This table gathers calculated values of the outward shift of the neighbours, maximum shift of a host atom and defect formation energy for 10 antimony vacancies. All of them come from MACE-MPA-0+D3(BJ) calculations run in MACE.

| crystal | crystal structure | defect | mean outward shift of neighbours (Å) | max. shift of a host atom (Å) | defect formation energy (eV) |
|---|---|---|---|---|---|
| BiSbTe2S | Cm | Sb vacancy (3-fold site), cell of 29 atoms | 0.384 | 0.77 | 1.278 |
| Sb4Te3S3 | P-1 | Sb vacancy (6-fold site), cell of 29 atoms | 0.105 | 0.35 | 0.875 |
| Sb4Te5Se | Pm | Sb vacancy (site 3 of 4), cell of 29 atoms | -0.059 | 0.19 | 0.989 |
| BiSb3Te6 | Pm | Sb vacancy (site 3 of 3), cell of 29 atoms | -0.086 | 0.24 | 1.034 |
| BiSb5Te9 | P3m1 | Sb vacancy (site 3 of 5), cell of 44 atoms | -0.090 | 0.24 | 1.136 |
| Sb2Te3 | Pnma | Sb vacancy (7-fold site), cell of 39 atoms | -0.119 | 0.69 | 1.052 |
| Al4SbAs2P | Pmm2 | Sb vacancy, cell of 31 atoms | -0.486 | 0.65 | 2.559 |
| Sb2SeSI2 | Pmn2_1 | Sb vacancy (5-fold site), cell of 23 atoms | -0.526 | 2.16 | 2.413 |
| Al4SbAs3 | P-43m | Sb vacancy, cell of 31 atoms | -0.565 | 0.57 | 2.500 |
| InSb | zinc blende | Sb vacancy, cell of 31 atoms | -0.707 | 0.71 | 1.353 |

Looking at the defect formation energy column, the Sb vacancy in Al4SbAs2P stands at the top with 2.559 eV, whereas the Sb vacancy in Sb4Te3S3, at 0.875 eV, has the lowest defect formation energy of the table. As a broad tendency, the crystals with a higher defect formation energy are the ones with a smaller outward shift of the neighbours, though not in every case.

Not every pair fits the tendency. The defect formation energy of the Sb vacancy in BiSbTe2S (1.278 eV) is higher than that of the Sb vacancy in BiSb3Te6 (1.034 eV), but the outward shift of the neighbours of the Sb vacancy in BiSbTe2S, 0.384 Å, is larger than the -0.086 Å found for the Sb vacancy in BiSb3Te6. The tendency is broken by the Sb vacancy in Al4SbAs2P and the Sb vacancy in InSb as well, since the Sb vacancy in Al4SbAs2P has the higher defect formation energy (2.559 eV against 1.353 eV) while its outward shift of the neighbours, -0.486 Å, is larger than the -0.707 Å of the Sb vacancy in InSb. Averaged over the 6 crystals that contain tellurium, the defect formation energy is 1.061 eV. For the rest of the table the mean is 2.206 eV.

All defects are treated as neutral, with energies given for atoms exchanged with the pure elements.